We calculated the defect formation energy, gap between filled and empty levels, maximum shift of a host atom and outward shift of the neighbours for 9 sulfur vacancies with PBEsol in VASP 6.6.1, and the results are listed below.

| crystal | crystal structure | defect | defect formation energy (eV) | gap between filled and empty levels (eV) | max. shift of a host atom (Å) | mean outward shift of neighbours (Å) |
|---|---|---|---|---|---|---|
| Ba3SnS5 | I4/mcm | S vacancy (6-fold site), cell of 35 atoms | 1.1 | 1.76 | 0.5 | −0.5 |
| Cd5HgSe3S3 | P3m1 | S vacancy (site 3 of 3), cell of 35 atoms | 2.7 | 0.56 | 0.8 | −0.4 |
| Cd3HgS4 | P3m1 | S vacancy (site 3 of 4), cell of 31 atoms | 2.8 | 0.96 | 0.7 | −0.3 |
| Zn5SeS4 | R3m | S vacancy (site 4 of 4), cell of 29 atoms | 3.7 | 1.42 | 0.6 | −0.2 |
| PdS2 | – | S vacancy, sheet, cell of 23 atoms | 2.3 | 0.62 | 0.6 | −0.2 |
| NbCu3S4 | P-43m | S vacancy, cell of 31 atoms | 4.0 | 1.15 | 0.1 | 0.0 |
| TeSO6 | R-3 | S vacancy, cell of 31 atoms | 10.7 | 0.00 | 0.1 | 0.0 |
| PtSn3SeS7 | R3m | S vacancy (site 3 of 3), cell of 23 atoms | 1.9 | 0.27 | 0.5 | 0.1 |
| Hf2SnS6 | – | S vacancy (next to 3 Hf), sheet, cell of 26 atoms | 2.6 | 0.00 | 0.5 | 0.3 |

The outward shift of the neighbours and the gap between filled and empty levels tend to move in opposite directions: where the outward shift of the neighbours is larger, the gap between filled and empty levels is mostly smaller. The trend is not followed by the S vacancy in NbCu3S4 and the S vacancy in Cd5HgSe3S3. The outward shift of the neighbours of the S vacancy in NbCu3S4 is larger (0.0 Å, against −0.4 Å for the S vacancy in Cd5HgSe3S3), while the gap between filled and empty levels of the S vacancy in NbCu3S4, at 1.15 eV, is larger than the 0.56 eV of the S vacancy in Cd5HgSe3S3.